## Calculated minimum direct gaps of crystals that contain barium

In the following table I have gathered the minimum direct gaps of 8 crystals that contain barium, which were obtained from PW91 calculations carried out in SIESTA. The crystal structures used here had already been relaxed with PBEsol before these calculations were carried out. The column for mean atomic mass follows from the formula alone and is therefore not a calculated result.

\begin{tabular}{lrrr}
\hline
crystal & structure & minimum direct gap (eV) & mean atomic mass (u) \\
\hline
BaNi2P2O8 & R-3 & 1.722 & 34.2 \\
BaSrTi2O6 & R3m & 2.109 & 41.7 \\
Ba3ZrTi2O9 & Pmm2 & 2.551 & 49.5 \\
BaSrZr2O6 & Amm2 & 3.521 & 50.3 \\
BaNi2N2O8 & R-3 & 1.345 & 31.6 \\
Ba3Nb2PbO9 & P6\_3/mmc & 2.881 & 63.3 \\
BaTi2PbO6 & Pmm2 & 2.160 & 53.6 \\
BaZrGa2O6 & P4/mmm & 2.217 & 46.4 \\
\hline
\end{tabular}

The minimum direct gap and the mean atomic mass appear to be linked, since a larger minimum direct gap generally comes with a higher mean atomic mass in this set. One exception can be seen when comparing Ba3ZrTi2O9 with BaTi2PbO6. Although Ba3ZrTi2O9 has the larger minimum direct gap (2.551 eV against 2.160 eV), its mean atomic mass of 49.5 u is lower than that of BaTi2PbO6, which is 53.6 u. The mean minimum direct gap of the other crystals is 2.043 eV, while the 3 that contain zirconium reach a mean of 2.763 eV. Of all the crystals in the table, BaSrZr2O6 has the largest minimum direct gap at 3.521 eV, while BaNi2N2O8 has the smallest minimum direct gap at 1.345 eV.